The following table summarises calculated longitudinal speed of sound, shear modulus, mean nearest-neighbour distance and minimum optical phonon frequency for 10 crystals of space group Pa-3, obtained with PBE in VASP.

```
crystal,longitudinal speed of sound (km/s),shear modulus (GPa),mean nearest-neighbour distance (Å),min. optical phonon at Γ (cm⁻¹)
SnO2,6.67,98.5,2.1133,97.01
ZnS2,5.37,33.6,2.2344,74.02
CdS2,4.40,21.7,2.3028,48.30
NiAs2,5.17,56.1,2.4059,98.82
PtAs2,4.90,83.4,2.4767,97.53
RuSe2,5.77,93.8,2.4947,131.14
PdSe2,3.90,18.0,2.5008,68.13
RuTe2,4.97,77.3,2.6737,98.60
PtSb2,4.15,54.8,2.7131,71.68
MgTe2,3.60,21.9,2.8519,55.30
```

The longitudinal speed of sound ranges from 3.60 km/s for MgTe2 to 6.67 km/s for SnO2. In these crystals, a higher shear modulus generally goes along with a higher longitudinal speed of sound. A counterexample is provided by PtAs2, whose shear modulus of 83.4 GPa is higher than the 33.6 GPa of ZnS2, while its longitudinal speed of sound of 4.90 km/s is lower than that of ZnS2, which is 5.37 km/s.